**Mean nearest-neighbour distance and elastic constant C44 in crystals with the cubic Laves structure, calculated values**

Below are 6 crystals with the cubic Laves structure. For each, the table gives mean nearest-neighbour distance and elastic constant C44 as calculated with EAM in LAMMPS 22 Jul 2025.

```
crystal  mean nearest-neighbour distance (Å)  C44 (GPa)
ZrFe2                                 2.5790        111
TaFe2                                 2.5379         99
ZrMo2                                 2.8310         89
ZrCo2                                 2.5917         76
TiMo2                                 2.8042         71
MgAg2                                 2.9049         33
```

A larger mean nearest-neighbour distance mostly goes with a lower elastic constant C44 in this table. ZrFe2 goes against this: its mean nearest-neighbour distance is larger than that of TaFe2 (2.5790 Å against 2.5379 Å), yet its elastic constant C44 is higher (111 GPa against 99 GPa). The mean nearest-neighbour distance of MgAg2 is 2.9049 Å, the largest here. The mean nearest-neighbour distance of TaFe2 is 2.5379 Å, the smallest here. ZrFe2 and ZrCo2 have nearly the same mean nearest-neighbour distance, 2.5790 Å and 2.5917 Å. Their elastic constant C44 differs clearly: 111 GPa for ZrFe2, 76 GPa for ZrCo2.